**Crystals of space group Amm2 that contain oxygen: band gap and effective hole mass**

Below are 6 crystals of space group Amm2 that contain oxygen with their band gap and effective hole mass. The values come from AM05 calculations in VASP 6.6.1. The mean atomic mass needs no calculation beyond the formula itself.

```
crystal    band gap (eV)  mean atomic mass (u)  hole mass (mₑ)
HfTiPb2O6          2.187                    74           0.547
NbGaPb2O6          2.143                    67           0.562
ZrTiPb2O6          2.178                    65           0.566
ScNbPb2O6          2.771                    65           0.592
NbInPb2O6          2.803                    72           0.714
BaSn2PbO6          1.258                    68           1.375
```

The mean atomic mass does not follow the band gap in any evident way in these data. At 2.803 eV, the band gap of NbInPb2O6 is the largest in the table. That of BaSn2PbO6, 1.258 eV, is the smallest.